Survey of crystals of space group Pmm2 that contain sulfur with respect to mean nearest-neighbour distance, lattice parameter c and lattice parameter b

This section reports calculated mean nearest-neighbour distance, lattice parameter c and lattice parameter b for 17 crystals of space group Pmm2 that contain sulfur. All values were obtained with r2SCAN+D3(BJ) as implemented in VASP.

```
crystal    mean nearest-neighbour distance (Å)   c (Å)  b (Å)
NbWMo2S8                                2.4094  5.5687  12.20
ReMo3S8                                 2.3903  5.5011  12.28
NbReWMoS8                               2.4018  5.5479  11.96
VW3S8                                   2.3805  5.4965  12.19
VW2MoS8                                 2.3783  5.4974  12.18
Ti2ReWS8                                2.3906  5.6454  12.13
NbVReWS8                                2.3804  5.5315  11.93
TaWSn2S8                                2.4693  6.2096  12.06
TiTa2MoS8                               2.4345  5.7293  12.19
W2Se3S                                  2.4868  5.6543  12.94
WMo3S8                                  2.4001  5.4899  12.34
Ta2ReMoS8                               2.4202  5.6212  12.05
ReWMo2S8                                2.3906  5.5034  12.31
TaW2MoS8                                2.4105  5.5679  12.25
TiNbReWS8                               2.4113  5.6027  12.01
TaW3S8                                  2.4129  5.5656  12.26
VWMo2S8                                 2.3763  5.5000  12.14
```

The lattice parameter c ranges from 5.4899 Å for WMo3S8 to 6.2096 Å for TaWSn2S8. A larger mean nearest-neighbour distance mostly goes together with a larger lattice parameter c in this table. The tendency does not hold for WMo3S8 and NbVReWS8: with 2.4001 Å the mean nearest-neighbour distance of WMo3S8 is larger than the 2.3804 Å of NbVReWS8, while the lattice parameter c of WMo3S8, 5.4899 Å, is smaller than that of NbVReWS8, 5.5315 Å. The mean lattice parameter c is 5.7387 Å for the 5 crystals that contain tantalum and 5.5449 Å for all other crystals in the table.